### Calculated maximum shift of a host atom, defect formation energy, density of states near the Fermi level and outward shift of the neighbours for point defects in crystals that contain tellurium

Each row of the table is one of 14 point defects in crystals that contain tellurium. The columns hold maximum shift of a host atom, defect formation energy, density of states near the Fermi level and outward shift of the neighbours, and these were computed in VASP 6.6.1 with PBE+D3(BJ).

```
crystal      crystal structure                                                                                           defect  max. shift of a host atom (Å)  defect formation energy (eV)  DOS within 0.4 eV of the Fermi level (states/eV per atom)  mean outward shift of neighbours (Å)
Sn2TeSe2S                 P3m1                                                                      S vacancy, cell of 23 atoms                           1.50                         0.907                                                       0.24                                -0.372
Sn2TeSeS2                 P3m1  Sn vacancy (next to 3 Se and 3 Te), −0.75% biaxial strain in the (0001) plane, cell of 23 atoms                           0.66                         1.817                                                       0.25                                -0.254
NiPtTe2                    R3m                                                                     Ni vacancy, cell of 27 atoms                           0.50                         0.776                                                       0.51                                -0.330
Pt2TeS3                   P3m1                                              Pt vacancy (next to 3 S and 3 Te), cell of 23 atoms                           0.43                         2.204                                                       0.29                                -0.087
ZrHfTe2S2                   Pm                                                       Hf vacancy (site 2 of 2), cell of 23 atoms                           0.40                         4.736                                                       0.31                                -0.061
P4Te3                     R-3m                                                 P-on-Te antisite (site 2 of 2), cell of 28 atoms                           0.36                        -0.439                                                       0.27                                -0.200
ZrTeSe                    P3m1                                                                     Se vacancy, cell of 26 atoms                           0.29                         3.465                                                       0.38                                 0.292
Pt3TeSe5                  P3m1                                                       Se vacancy (site 4 of 5), cell of 35 atoms                           0.24                         1.943                                                       0.31                                 0.038
Ta2NbTe4Se2                 Cm                                                Nb-on-Te antisite (site 2 of 4), cell of 27 atoms                           0.23                         3.184                                                       0.46                                 0.037
PtTeS                     P3m1                                                               Pt-on-S antisite, cell of 27 atoms                           0.18                         0.456                                                       0.27                                 0.048
PtTeSe                    P3m1                                                                     Te vacancy, cell of 26 atoms                           0.09                         2.541                                                       0.41                                 0.015
HfTiTe2Se2                P3m1                                                              Hf-on-Ti antisite, cell of 24 atoms                           0.08                        -0.455                                                       0.32                                 0.071
BiSb3Te6                    Cm                                                Bi-on-Sb antisite (site 2 of 3), cell of 30 atoms                           0.08                        -0.214                                                       0.18                                 0.047
ZrSnTe4                   P2/m                                                              Te-on-Sn antisite, cell of 24 atoms                           0.05                         0.553                                                       0.48                                 0.005
```

The maximum shift of a host atom and the outward shift of the neighbours tend to move in opposite directions. A crystal with a larger maximum shift of a host atom usually has a smaller outward shift of the neighbours. Not every pair fits. Compare the Se vacancy in ZrTeSe (maximum shift of a host atom 0.29 Å, outward shift of the neighbours 0.292 Å) with the Te-on-Sn antisite in ZrSnTe4 (maximum shift of a host atom 0.05 Å, outward shift of the neighbours 0.005 Å). The maximum shift of a host atom is larger for the Se vacancy in ZrTeSe, and yet the outward shift of the neighbours is larger. Averaged over the 3 crystals that contain tin, the outward shift of the neighbours is -0.207 Å. Averaged over all other crystals, it is -0.012 Å. The outward shift of the neighbours is largest for the Se vacancy in ZrTeSe (0.292 Å) and smallest for the S vacancy in Sn2TeSe2S (-0.372 Å).